Computed formation energy, lattice parameter a and density for a set of crystals of space group P3m1 that contain silver

Calculated values of formation energy, lattice parameter a and density are given for 7 crystals of space group P3m1 that contain silver. All calculations were carried out in VASP 6.6.1 at the optB86b-vdW level.

```
crystal	formation energy (eV/atom)	a (Å)	density (g/cm³)
CuAgIrRu	0.1762	2.7213	13.5
InAgAuPd	-0.0959	3.0544	12.2
Ta2Cu3Ag	0.2330	2.7879	12.1
InCuAgPd	0.0015	2.9920	9.8
Zr2Cu3Ag	0.1400	2.9240	8.1
AlCo2Ag2As	0.0591	4.0201	8.1
Ti2Cu3Ag	0.1009	2.7217	7.6
```

Crystals with a higher formation energy tend to have a smaller lattice parameter a. Against this tendency, the lattice parameter a of Ta2Cu3Ag (2.7879 Å) is larger than that of CuAgIrRu (2.7213 Å), even though the formation energy of Ta2Cu3Ag (0.2330 eV/atom) is higher than that of CuAgIrRu (0.1762 eV/atom). The largest lattice parameter a in the table is found for AlCo2Ag2As (4.0201 Å), the smallest for CuAgIrRu (2.7213 Å).